The table holds 18 crystals that contain antimony. It lists their mean nearest-neighbour distance and density. UPET was used to compute these with PET-OMat-S. The mean atomic mass is not a calculated result. It follows from the formula.

```
crystal     structure  mean nearest-neighbour distance (Å)  density (g/cm³)  mean atomic mass (u)
La4Sb3          I-43d                               3.2342            6.691                131.56
PbSb        rock salt                               3.1843            8.459                164.48
SrMgCdBiSb       P3m1                               3.0427            5.754                111.02
LiTlSnSb2       P-4m2                               3.0110            5.230                114.71
InSb             Cmcm                               3.0002            6.676                118.29
MgSb2          P2_1/m                               2.9570            5.428                 89.27
Zr5AgSb3     P6_3/mcm                               2.9129            7.943                103.25
CaCuSb       P6_3/mmc                               2.8152            5.297                 75.13
K6NbSbSe8          R3                               2.8022            3.301                 67.56
Cu2AgSb         F-43m                               2.8014            8.750                 89.18
Na3SbSe4        I-43m                               2.7414            3.894                 63.33
In2SbAs            P1                               2.7290            5.366                106.58
Cu3SbTe4         Fmm2                               2.6145            5.979                102.85
AlSbAs2         P-4m2                               2.5811            4.331                 74.65
AlInBSb3           Cm                               2.4738            5.193                 86.32
AlB2Sb3         I-4m2                               2.3879            5.192                 68.98
AlBSbAs            Cm                               2.2742            4.568                 58.62
AlInSbN          P3m1                               2.1749            5.190                 69.39
```

The mean nearest-neighbour distance mostly grows with the mean atomic mass. A few crystals may break this pattern. An exception: AlInBSb3 has a mean atomic mass of 86.32 u, above the 67.56 u of K6NbSbSe8. Its mean nearest-neighbour distance, 2.4738 Å, is smaller than the 2.8022 Å of K6NbSbSe8. Another exception follows from In2SbAs and CaCuSb. For In2SbAs, the mean atomic mass is 106.58 u. For CaCuSb, it is 75.13 u. So In2SbAs has the higher mean atomic mass. The mean nearest-neighbour distance of In2SbAs, however, is smaller: 2.7290 Å against 2.8152 Å.